Results for crystals of three elements: effective electron mass and band gap

The table lists the effective electron mass and band gap of 14 crystals of three elements, calculated with SCAN in GPAW. Structural relaxation was done separately, with PBE, prior to these calculations.

| crystal | electron mass (mₑ) | band gap (eV) |
|---|---|---|
| MgGeN2 (P3m1) | 0.125 | 0.3 |
| Na2LiS3 (Amm2) | 0.356 | 1.0 |
| SiSnC2 (P6_3mc) | 0.311 | 1.3 |
| AlAgTe2 (I-42d) | 0.118 | 1.4 |
| Ga4AsP3 (Cm) | 0.108 | 1.6 |
| SrMg2P2 (P-3m1) | 0.403 | 1.8 |
| HfSnO4 (Cmmm) | 0.338 | 2.7 |
| SnSiO4 (P6_3mc) | 0.487 | 3.5 |
| SrZrO3 (cubic perovskite) | 0.527 | 3.9 |
| SrHfO3 (cubic perovskite) | 0.492 | 4.3 |
| SiGeO4 (F-43m) | 0.480 | 4.8 |
| HfSiO4 (F-43m) | 0.640 | 5.3 |
| Rb2ZrF6 (P-3m1) | 3.520 | 7.5 |
| Rb2HfF6 (P-3m1) | 0.575 | 7.8 |

- As a rule, the band gap is larger for the crystals whose effective electron mass is larger.
- The tendency does not hold for Na2LiS3 and Ga4AsP3. Although Na2LiS3 has the larger effective electron mass, 0.356 mₑ against 0.108 mₑ, its band gap of 1.0 eV is smaller than the 1.6 eV of Ga4AsP3.
- The extremes of effective electron mass are 3.520 mₑ for Rb2ZrF6 and 0.108 mₑ for Ga4AsP3.